For this comparison I took 10 films with (100) faces that contain oxygen and calculated their electron affinity and surface energy with PBEsol, using Quantum ESPRESSO.

```
crystal         crystal structure    film  electron affinity (eV)  surface energy (J/m²)
YVO4(100)                I4_1/amd  10.7 Å                    4.54                   0.57
ZrO2(100)                  Pca2_1   5.3 Å                    3.61                   1.28
VSnO4(100)                   Cmmm  13.0 Å                    6.31                   0.94
MgZnCdO3(100)                Imm2  10.0 Å                    4.63                   1.06
YScO3(100)                   C2/m  17.5 Å                    2.24                   0.91
HfCdAs2O8(100)              I-4m2   3.4 Å                    4.93                   0.67
BaSrTiO4(100)                I4mm   7.9 Å                    1.42                   0.92
SiGeO4(100)                  Cmmm  15.2 Å                    5.20                   1.29
TiSiO4(100)                  C2/m   8.9 Å                    4.36                   1.08
ZrHfO4(100)                  Pmmn   7.1 Å                    2.31                   1.15
```

The highest surface energy in the table belongs to SiGeO4(100), at 1.29 J/m², and the lowest to YVO4(100), at 0.57 J/m². Knowing the surface energy of a crystal in this table does not help much in guessing its electron affinity.